## Crystals with the cubic Laves structure, computed Drude plasma energy, lattice parameter a and electron mean free path at 300 K

For 8 crystals with the cubic Laves structure, Drude plasma energy, lattice parameter a and electron mean free path at 300 K were calculated with PBEsol, using the unnamed plane-wave code. The results are tabulated below.

| crystal | Drude plasma energy (eV) | a (Å) | electron mean free path at 300 K (nm) |
|---|---|---|---|
| TaBe2 | 3.21 | 6.4726 | 4.7 |
| CaNi2 | 3.25 | 7.0670 | 6.3 |
| LaRh2 | 3.61 | 7.5786 | 6.8 |
| ZrZn2 | 4.05 | 7.2784 | 1.8 |
| LaIr2 | 2.46 | 7.6383 | 6.7 |
| CaPt2 | 4.81 | 7.6037 | 4.7 |
| CaPd2 | 4.07 | 7.6072 | 7.8 |
| SrPd2 | 2.99 | 7.7764 | 11.1 |

The longest electron mean free path at 300 K in the table belongs to SrPd2 (11.1 nm), the shortest to ZrZn2 (1.8 nm). The table shows a tendency for lattice parameter a to follow electron mean free path at 300 K. Crystals with a longer electron mean free path at 300 K mostly have a larger lattice parameter a.

TaBe2 and ZrZn2 break the pattern. Electron mean free path at 300 K: 4.7 nm for TaBe2, 1.8 nm for ZrZn2. Lattice parameter a: 6.4726 Å for TaBe2, 7.2784 Å for ZrZn2, so the lattice parameter a of TaBe2 is smaller. No monotonic trend in electron mean free path at 300 K down the group: CaNi2 6.3 nm, CaPd2 7.8 nm, CaPt2 4.7 nm.